**Tabulated volume per atom and shear modulus for crystals of three elements**

The volume per atom and shear modulus of 14 crystals of three elements were calculated with SevenNet-0 by means of SevenNet 0.13.0. The values are reported in the table below.

| crystal | volume per atom (Å³) | shear modulus (GPa) |
|---|---|---|
| Ba2ZnS3 (P-6) | 37.68 | 9 |
| Ca4Li7Al (P2/m) | 26.50 | 9 |
| Mg3ZnS4 (Pm-3m) | 17.57 | 36 |
| MnFePt6 (P4/mmm) | 14.95 | 45 |
| ZrVSi4 (P2/c) | 14.75 | 43 |
| SrSnO3 (cubic perovskite) | 13.91 | 79 |
| GaCu6Sn (P-6m2) | 13.56 | 22 |
| Zn4CdO5 (Cm) | 13.22 | 33 |
| ThCu2H2 (P6/mmm) | 12.38 | 33 |
| Co3Ni3Pt2 (Pm) | 12.37 | 80 |
| Fe4Ni3Pt (C2/m) | 11.80 | 50 |
| Sc3InN4 (R-3m) | 11.77 | 88 |
| Ir3RuO8 (R-3) | 9.95 | 94 |
| TiAlO3 (R32) | 9.71 | 96 |

As a rule, though not without exceptions, the crystals with the higher shear moduli are those with the smaller volumes per atom. The tendency does not hold for MnFePt6 and Zn4CdO5. Here MnFePt6 has the higher shear modulus (45 GPa, against 33 GPa for Zn4CdO5), but its volume per atom, 14.95 Å³, is larger than the 13.22 Å³ found for Zn4CdO5. Another deviation is observed for Mg3ZnS4 and GaCu6Sn. Of the two, the higher shear modulus belongs to Mg3ZnS4, at 36 GPa against 22 GPa, whereas the volume per atom of Mg3ZnS4 is larger, at 17.57 Å³ against 13.56 Å³.